# Crystals of space group C2/m: maximum atomic spin moments

For 8 crystals of space group C2/m, the maximum atomic spin moments were calculated with PBE, using CP2K 2026.2. The results are gathered in the table below. We should keep in mind that the mean atomic mass is taken from the formula. It is not a calculated result.

```json
[
  {"crystal": "LuFeAg2O4", "max. spin moment of an atom (μB)": 4.2, "mean atomic mass (u)": 63.82},
  {"crystal": "MnCr2AuO4", "max. spin moment of an atom (μB)": 4.1, "mean atomic mass (u)": 52.49},
  {"crystal": "NaMnO2", "max. spin moment of an atom (μB)": 3.9, "mean atomic mass (u)": 27.48},
  {"crystal": "NaCrO2", "max. spin moment of an atom (μB)": 3.0, "mean atomic mass (u)": 26.75},
  {"crystal": "FeNi", "max. spin moment of an atom (μB)": 2.6, "mean atomic mass (u)": 57.27},
  {"crystal": "NbMnGe4", "max. spin moment of an atom (μB)": 2.6, "mean atomic mass (u)": 73.06},
  {"crystal": "Ba2ZrRuO6", "max. spin moment of an atom (μB)": 1.5, "mean atomic mass (u)": 56.29},
  {"crystal": "NiCu", "max. spin moment of an atom (μB)": 0.3, "mean atomic mass (u)": 61.12}
]
```

Among the crystals in the table, LuFeAg2O4 has the largest maximum atomic spin moment (4.2 μB), and NiCu has the smallest maximum atomic spin moment (0.3 μB). The maximum atomic spin moment and the mean atomic mass seem to vary independently of each other in this table. The mean maximum atomic spin moment is 3.3 μB for the 5 crystals that contain oxygen, and 1.8 μB for those that do not.